We calculate the product of resistivity and mean free path and Poisson's ratio of 9 crystals that contain lithium with PBE, using VASP, and collect the values in the table below.

```
crystal,structure,resistivity × mean free path (×10⁻¹⁶ Ω m²),Poisson's ratio
LiPd2Sn,Heusler,8.5,0.40
LiPd2Sb,Heusler,9.2,0.38
LiMg2Ag3,P-3m1,9.4,0.35
LiPb,CsCl type,8.6,0.34
Li2InPb,Heusler,10.0,0.31
Li3Cu,Cu3Au type,11.0,0.30
LiHg,CsCl type,9.3,0.27
LiMg2Ga,Heusler,18.6,0.27
LiZn5,P-62m,11.2,0.27
```

LiPd2Sb and LiHg have nearly the same product of resistivity and mean free path (9.2 ×10⁻¹⁶ Ω m² and 9.3 ×10⁻¹⁶ Ω m²) but clearly different values of the Poisson's ratio (0.38 and 0.27). Where the product of resistivity and mean free path is larger, the Poisson's ratio is mostly lower. Counter to this tendency, the Poisson's ratio of Li2InPb (0.31) is higher than that of LiHg (0.27), even though the product of resistivity and mean free path of Li2InPb is larger (10.0 ×10⁻¹⁶ Ω m² vs 9.3 ×10⁻¹⁶ Ω m²).